### Density, mean nearest-neighbour distance and formation energy in crystals that contain arsenic

Below are density, mean nearest-neighbour distance and formation energy for 17 crystals that contain arsenic. The values come from r2SCAN calculations run in GPAW. No calculation went into the mean atomic mass. It is taken from the formula. Not all of these crystals need be possible to make, and such calculations do not settle it. Some exist only on paper.

```
crystal      structure  mean atomic mass (u)  density (g/cm³)  mean nearest-neighbour distance (Å)  formation energy (eV/atom)
K4ZnAs2         C222_1                  53.1            2.647                                2.920                       -0.58
CsAsBr4           Cmmm                  87.9            3.577                                2.792                       -1.02
NaAs3H2O9          P-1                  26.3            3.728                                1.561                       -1.31
YMg2AsC           P4mm                  44.9            3.978                                2.328                       -0.64
Ca4BiAs           I4mm                  74.0            4.051                                3.100                       -1.00
Cu3AsS4         Pmn2_1                  49.2            4.485                                2.258                       -0.30
Ge3As4           I-43d                  73.9            5.294                                2.474                        0.16
Ga2InSbAs2        Imm2                  87.6            5.494                                2.523                       -0.33
Ga4Sb3As         I-42m                  89.9            5.498                                2.547                       -0.28
Ga6Sb5As            Cm                  91.8            5.509                                2.587                       -0.26
GaIn5As6            Cm                  91.1            5.520                                2.578                       -0.40
AlTlAsP           Pmm2                  84.3            5.616                                2.471                       -0.28
B4Sb3As          I-42m                  60.4            5.969                                2.160                        0.22
AgBi3As2Te2      P-4m2                 142.5            6.519                                2.850                        0.10
Ga2InBi2As          Cm                 124.5            6.778                                2.601                       -0.14
NiAs2             Pnnm                  69.5            7.095                                2.348                       -0.29
Co4AsC2Cl        P-6m2                  46.3            7.104                                2.094                        0.23
```

The mean nearest-neighbour distance ranges from 1.561 Å for NaAs3H2O9 to 3.100 Å for Ca4BiAs. Mostly, the mean atomic mass is higher in crystals whose mean nearest-neighbour distance is larger. Against the trend, K4ZnAs2 has a larger mean nearest-neighbour distance than Ga2InSbAs2, 2.920 Å against 2.523 Å, and a mean atomic mass that is lower, 53.1 u against 87.6 u. The same break shows for Ca4BiAs against Ga6Sb5As. With the larger mean nearest-neighbour distance, 3.100 Å against 2.587 Å, Ca4BiAs still has a mean atomic mass that is lower, 74.0 u against 91.8 u.